We report the volume per atom and net spin moment per atom of 14 crystals of space group P4mm. The values were obtained from PBE calculations in VASP.

| crystal | volume per atom (Å³) | net moment per atom (μB) |
|---|---|---|
| La2Ni4GeP3 | 15.9 | 0.0 |
| Mn2Cd2AsP | 17.8 | 0.0 |
| Al5Co2PtRu2 | 13.0 | 0.0 |
| Al4CoNi2Pt | 12.7 | 0.1 |
| BaYCuAgO5 | 14.0 | 0.1 |
| BaNi2AsP | 19.5 | 0.1 |
| Fe2Cu19Au7 | 13.5 | 0.2 |
| La2MnAl6Au | 20.9 | 0.4 |
| FeIrBi2O6 | 13.5 | 0.5 |
| Co3Ni4Cu3 | 11.2 | 0.7 |
| SmB5P | 11.6 | 0.8 |
| GdB5C | 9.5 | 0.9 |
| FeCo2Ni4Pt | 11.7 | 1.1 |
| Mn2FeCo2Ni2Cu | 11.7 | 1.6 |

The largest volume per atom in the table belongs to La2MnAl6Au, at 20.9 Å³, and the smallest volume per atom to GdB5C, at 9.5 Å³. In most cases, the crystals with the larger net spin moment per atom have the smaller volume per atom. La2MnAl6Au and Al5Co2PtRu2 run against this tendency. La2MnAl6Au has the larger net spin moment per atom of the two (0.4 μB against 0.0 μB), yet its volume per atom is larger (20.9 Å³ against 13.0 Å³). For the 3 crystals that contain manganese, the mean volume per atom is 16.8 Å³. The remaining crystals average 13.3 Å³.

With PBE, calculated volumes usually exceed measured ones slightly. The densities are correspondingly slightly too low.